Here we summarize PET-OMat-S calculations in UPET of the surface energy and mean nearest-neighbour distance for 13 films with (110) faces that contain copper.

| crystal | crystal structure | film | surface energy (J/m²) | mean nearest-neighbour distance (Å) |
|---|---|---|---|---|
| CoNi2Cu2(110) | I4/mmm | 5.2 Å | 2.119 | 2.443 |
| Fe2CoCu(110) | Pmmm | 6.2 Å | 1.983 | 2.456 |
| TaAlCu2(110) | P4/mmm | 8.1 Å | 1.776 | 2.544 |
| Cu(110) | fcc | 3.9 Å | 1.731 | 2.454 |
| TiCu2AgW(110) | I4mm | 7.7 Å | 1.614 | 2.614 |
| AlCu8(110) | I4/mmm | 10.8 Å | 1.581 | 2.545 |
| MnAl2Cu(110) | P4/mmm | 6.0 Å | 1.499 | 2.570 |
| CoCu2Ag(110) | P4/mmm | 5.7 Å | 1.361 | 2.512 |
| Al2Cu(110) | antifluorite | 8.2 Å | 1.272 | 2.496 |
| Al4CuAu(110) | Cmme | 4.4 Å | 0.870 | 2.554 |
| Al3InCu2(110) | Fmm2 | 6.6 Å | 0.858 | 2.563 |
| MgCuSb(110) | half-Heusler | 4.4 Å | 0.702 | 2.571 |
| InCuTe2(110) | I-42d | 8.9 Å | 0.287 | 2.617 |

The surface energy and the mean nearest-neighbour distance tend to move in opposite directions, so a higher surface energy usually comes with a smaller mean nearest-neighbour distance. The trend does not hold for TiCu2AgW(110) and Al2Cu(110). With 1.614 J/m² against 1.272 J/m², TiCu2AgW(110) has the higher surface energy, and still its mean nearest-neighbour distance, at 2.614 Å, is larger than that of Al2Cu(110), at 2.496 Å. If we split the table, the 3 crystals that contain cobalt come to a mean surface energy of 1.821 J/m², compared with 1.219 J/m² for the remaining ones. In this table, CoNi2Cu2(110) has the highest surface energy, at 2.119 J/m², and InCuTe2(110) the lowest, at 0.287 J/m².